# Calculated effective electron mass and volume per atom of crystals of space group R3m

The effective electron mass and volume per atom of 6 crystals of space group R3m appear in the table that follows. They come from calculations with mBEEF, carried out in VASP 6.6.1. The mean atomic mass column is obtained from the formula alone, not from the computed results.

| crystal | electron mass (mₑ) | mean atomic mass (u) | volume per atom (Å³) |
|---|---|---|---|
| Ca2AuN | 0.200 | 73 | 20.9 |
| Sn4Se7S | 0.395 | 88 | 27.2 |
| YScIn2N4 | 0.439 | 52 | 12.9 |
| Ba2AuN | 0.445 | 121 | 28.6 |
| KNaNb2O6 | 1.193 | 34 | 12.9 |
| ZnAlSbS | 0.194 | 62 | 24.9 |

The effective electron mass is largest for KNaNb2O6 (1.193 mₑ) and smallest for ZnAlSbS (0.194 mₑ). Setting the volume per atom against the effective electron mass, we find no consistent pattern in these crystals.